The values below are calculated, not measured. They give the band gap, electron affinity and ionisation energy of 13 films with (11-20) faces, from HSEsol runs in VASP 6.6.1. The crystal structures were relaxed beforehand with PBEsol.

| crystal | crystal structure | film | band gap (eV) | electron affinity (eV) | ionisation energy (eV) |
|---|---|---|---|---|---|
| AlInSbAs(11-20) | R3m | 6.5 Å | 0.718 | 4.655 | 5.4 |
| GaIn2As3(11-20) | P3m1 | 6.3 Å | 0.867 | 4.528 | 5.4 |
| AlBSbAs(11-20) | R3m | 5.8 Å | 0.369 | 4.155 | 4.5 |
| In20Sb2As3P15(11-20) | – | 10 Å, Sb at the surface | 1.449 | 3.992 | 5.4 |
| GeTe(11-20) | R3m | 4.2 Å | 0.810 | 3.893 | 4.7 |
| Cd3TeSe2(11-20) | P3m1 | 6.6 Å | 2.252 | 3.822 | 6.1 |
| GaCuO2(11-20) | P6_3/mmc | 5.9 Å | 2.223 | 3.632 | 5.9 |
| GaAlSb2(11-20) | R3m | 4.3 Å | 1.815 | 3.626 | 5.4 |
| VInC2(11-20) | R3m | 6.8 Å | 0.893 | 3.536 | 4.4 |
| Al2InP3(11-20) | P3m1 | 4.0 Å | 2.807 | 3.522 | 6.3 |
| Ga4InSbAs4(11-20) | R3m | 4.1 Å | 2.051 | 3.517 | 5.6 |
| CdPbTeSe(11-20) | P3m1 | 9.2 Å | 1.903 | 3.347 | 5.2 |
| Pb2TeS(11-20) | R-3m | 4.4 Å | 2.109 | 3.156 | 5.3 |

The table shows a trend. When the band gap is larger, the electron affinity is mostly smaller. Compare Cd3TeSe2(11-20) and CdPbTeSe(11-20): band gap 2.252 eV and 1.903 eV, electron affinity 3.822 eV and 3.347 eV. Here the crystal with the larger band gap has the larger electron affinity, against the trend. AlInSbAs(11-20) has the largest electron affinity in the table, 4.655 eV. Pb2TeS(11-20) has the smallest, 3.156 eV.